We calculate the lattice parameter c and mean nearest-neighbour distance of 13 crystals with the wurtzite structure with PW91, using GPAW, and collect the values in the table below.

| crystal | c (Å) | mean nearest-neighbour distance (Å) |
|---|---|---|
| GaN | 5.290 | 1.987 |
| GeSn | 7.191 | 2.680 |
| MgO | 5.110 | 1.990 |
| GaSb | 7.210 | 2.684 |
| GaAs | 6.693 | 2.492 |
| InN | 5.775 | 2.177 |
| GaP | 6.432 | 2.396 |
| AlAs | 6.644 | 2.478 |
| BAs | 5.606 | 2.079 |
| MgTe | 7.484 | 2.811 |
| ZnTe | 7.152 | 2.667 |
| CdS | 6.810 | 2.558 |
| AlP | 6.381 | 2.382 |

The lattice parameter c ranges from 5.110 Å for MgO to 7.484 Å for MgTe. In most cases, a crystal with a larger lattice parameter c also has a larger mean nearest-neighbour distance. The tendency does not hold for GaN and MgO. With 5.290 Å against 5.110 Å, GaN has the larger lattice parameter c, yet its mean nearest-neighbour distance is smaller: 1.987 Å against 1.990 Å.